**Ionisation energy, band gap and electron affinity of films that contain oxygen**

Listed below are 7 films that contain oxygen together with their ionisation energy, band gap and electron affinity. These values were obtained from calculations with r2SCAN+rVV10 performed in the unnamed code. The atomic positions and cell shapes were taken from an earlier relaxation with r2SCAN.

| crystal | crystal structure | film | ionisation energy (eV) | band gap (eV) | electron affinity (eV) |
|---|---|---|---|---|---|
| CdHClO(11-20) | P6_3mc | 3.7 Å | 7.8 | 3.999 | 3.8 |
| AlGaO3(010) | Cc | 5.6 Å | 7.4 | 3.710 | 3.6 |
| TaCrO4(110) | I4_1md | 7.0 Å | 6.8 | 1.745 | 5.1 |
| TaVO5(010) | P2_1/m | 9.3 Å | 6.7 | 1.506 | 5.2 |
| NbNiO4(001) | P2/c | 5.0 Å | 7.1 | 0.568 | 6.5 |
| NbVO4(110) | I4_1md | 9.4 Å | 5.7 | 0.430 | 5.2 |
| CrIn2TeO8(010) | Cmmm | 3.4 Å | 6.4 | 0.254 | 6.1 |

Among these crystals, CrIn2TeO8(010) had the smallest band gap (0.254 eV) and CdHClO(11-20) the largest (3.999 eV). The ionisation energy and the band gap tended to rise together: where the ionisation energy was higher, the band gap was usually larger as well. An exception to this tendency was NbNiO4(001): its ionisation energy was higher than that of TaCrO4(110) (7.1 eV against 6.8 eV), yet its band gap was smaller (0.568 eV against 1.745 eV).